Listed below are 8 films with (110) faces that contain molybdenum with their mean nearest-neighbour distance and surface energy. These are calculated values, obtained with EAM in LAMMPS.

| crystal | crystal structure | film | mean nearest-neighbour distance (Å) | surface energy (J/m²) |
|---|---|---|---|---|
| WMo(110) | CsCl type | 6.7 Å | 2.71 | 2.39 |
| WMo2(110) | I4/mmm | 11.1 Å | 2.71 | 2.32 |
| W3Mo2(110) | I4/mmm | 6.7 Å | 2.71 | 2.41 |
| Ta3WMo2(110) | P4/mmm | 4.5 Å | 2.72 | 2.15 |
| WMo4(110) | I4/m | 4.9 Å | 2.69 | 2.48 |
| FePt2Mo(110) | P4/mmm | 3.8 Å | 2.63 | 2.46 |
| W2Mo(110) | Cmme | 3.8 Å | 2.63 | 2.88 |
| TaW2Mo2(110) | I4/mmm | 4.5 Å | 2.70 | 2.23 |

The mean nearest-neighbour distance and the surface energy tend to move in opposite directions: crystals with a larger mean nearest-neighbour distance mostly show a lower surface energy. For WMo(110) and TaW2Mo2(110) the tendency is reversed. The mean nearest-neighbour distance is 2.71 Å for WMo(110) and 2.70 Å for TaW2Mo2(110), while the surface energy is 2.39 J/m² and 2.23 J/m², so that the surface energy of WMo(110) is higher despite its larger mean nearest-neighbour distance. The highest surface energy belongs to W2Mo(110) (2.88 J/m²), and the lowest surface energy to Ta3WMo2(110) (2.15 J/m²).